# Table of Poisson's ratio, transverse speed of sound, longitudinal speed of sound and bulk modulus for crystals that contain arsenic

The Poisson's ratio, transverse speed of sound, longitudinal speed of sound and bulk modulus shown here for 17 crystals that contain arsenic come from PBEsol calculations run in VASP.

```
crystal           structure  Poisson's ratio  transverse speed of sound (km/s)  longitudinal speed of sound (km/s)  bulk modulus (GPa)
Co2SbAsSe2             P2_1             0.22                               3.4                                 5.6               132.3
ZrAs              rock salt             0.28                               3.1                                 5.6               129.4
AlB3AsP3               P3m1             0.21                               5.2                                 8.6               125.1
ScPdAs         half-Heusler             0.34                               2.5                                 5.1               120.6
B4Sb3As               P-43m             0.18                               3.9                                 6.3               112.7
Sr6Li2SbAsO12           R-3             0.27                               3.2                                 5.8               101.9
Ga3InAs2N2             P3m1             0.32                               2.5                                 4.8                87.4
InB2Sb2As              Imm2             0.23                               3.0                                 5.1                83.9
Al5AsP4                 I-4             0.27                               4.1                                 7.4                83.8
Al3As2P                P3m1             0.27                               3.6                                 6.3                76.8
Al6Sb2AsP3               C2             0.28                               3.3                                 6.0                71.1
MgSiAs2              Pna2_1             0.31                               2.7                                 5.2                62.2
SrZnAsF              P4/nmm             0.27                               2.5                                 4.4                59.8
AlIn4As5              I-4m2             0.29                               2.3                                 4.3                58.2
AlIn5As6               Pmm2             0.29                               2.3                                 4.2                57.4
Li4Mg3ZnAs4           P-43m             0.20                               3.3                                 5.5                51.3
Li4Mg4As3P            P-43m             0.20                               3.7                                 6.1                50.8
```

Where the longitudinal speed of sound is higher, the transverse speed of sound tends to be higher too. Not every pair follows this. For ZrAs, the longitudinal speed of sound is higher than for Li4Mg3ZnAs4 (5.6 km/s against 5.5 km/s), but the transverse speed of sound is lower (3.1 km/s against 3.3 km/s).

The highest longitudinal speed of sound in the table belongs to AlB3AsP3 (8.6 km/s), the lowest to AlIn5As6 (4.2 km/s). A mean longitudinal speed of sound of 6.9 km/s is found for the 5 crystals that contain phosphorus, against 5.2 km/s for the others.